The table below lists maximum shift of a host atom, outward shift of the neighbours and defect formation energy for 8 point defects in crystals that contain tellurium, all calculated with LDA in GPAW 26.7.0.

```
crystal     crystal structure                                                                              defect  max. shift of a host atom (Å)  mean outward shift of neighbours (Å)  defect formation energy (eV)
Cd6Te2SeS3               P3m1                                   Se-on-Te antisite (site 1 of 2), cell of 36 atoms                          0.138                                −0.134                          −0.5
GaInTe2                  R-3m                                                        In vacancy, cell of 27 atoms                          0.188                                −0.074                           0.5
Ge2TeS                     Cm                                          Ge vacancy (site 1 of 2), cell of 35 atoms                          0.351                                 0.098                           0.8
BiSb3Te6                    –                            Te-on-Sb antisite (site 1 of 3), sheet, cell of 20 atoms                          0.325                                 0.078                           0.9
ScSnSbTe4                   –                                  Te vacancy (next to 3 Sb), sheet, cell of 27 atoms                          0.173                                −0.160                           1.5
Na2Zn3Te4               P-43m                                          Na vacancy (site 2 of 2), cell of 35 atoms                          0.373                                −0.373                           1.6
Zn5TeC2                 P-62m  Zn vacancy (site 2 of 2), −2% biaxial strain in the (0001) plane, cell of 23 atoms                          0.379                                −0.008                           2.1
BaTe                rock salt                                                        Te vacancy, cell of 31 atoms                          0.050                                 0.050                           3.8
```

Of all crystals in the table, the Te vacancy in BaTe has the highest defect formation energy (3.8 eV) and the Se-on-Te antisite in Cd6Te2SeS3 the lowest defect formation energy (−0.5 eV). Sorting by defect formation energy leaves the maximum shift of a host atom column without any clear trend.

All defects here are neutral. Their energies refer to atoms exchanged with the pure elements.